# On the band gap and electron affinity of sheets that contain bismuth

The table below lists the band gap and electron affinity of 12 sheets that contain bismuth, all calculated at the r2SCAN+D4 level with VASP 6.6.1. Before these calculations, the structures were relaxed using PBE+D3(BJ).

<table>
<tr><th>crystal</th><th>form</th><th>band gap (eV)</th><th>electron affinity (eV)</th></tr>
<tr><td>Bi4Te3S3</td><td>2 layers</td><td>0.30</td><td>4.947</td></tr>
<tr><td>BiSb3Te3Se3</td><td>single layer</td><td>0.53</td><td>4.654</td></tr>
<tr><td>Bi2Te2S</td><td>3 layers</td><td>0.61</td><td>4.527</td></tr>
<tr><td>InBiTeSe2</td><td>single layer</td><td>0.71</td><td>4.824</td></tr>
<tr><td>Bi4Te5Se</td><td>2 layers</td><td>0.72</td><td>4.460</td></tr>
<tr><td>Bi2S3</td><td>2 layers</td><td>1.00</td><td>5.250</td></tr>
<tr><td>BiSb3Te6</td><td>single layer</td><td>1.04</td><td>4.111</td></tr>
<tr><td>Bi2Sb4Te3Se6</td><td>single layer</td><td>1.04</td><td>4.573</td></tr>
<tr><td>BiSbTe3</td><td>single layer</td><td>1.09</td><td>4.175</td></tr>
<tr><td>BiSbTeSe2</td><td>single layer</td><td>1.19</td><td>4.578</td></tr>
<tr><td>Bi2Se3</td><td>single layer</td><td>1.27</td><td>4.919</td></tr>
<tr><td>BiClO</td><td>2 layers</td><td>3.09</td><td>4.713</td></tr>
</table>

Knowing the band gap of a crystal in this set would tell one little about its electron affinity. The electron affinity ranges from 4.111 eV for BiSb3Te6 to 5.250 eV for Bi2S3. For the other crystals the mean electron affinity is 4.961 eV, while for the 9 that contain tellurium it is 4.539 eV.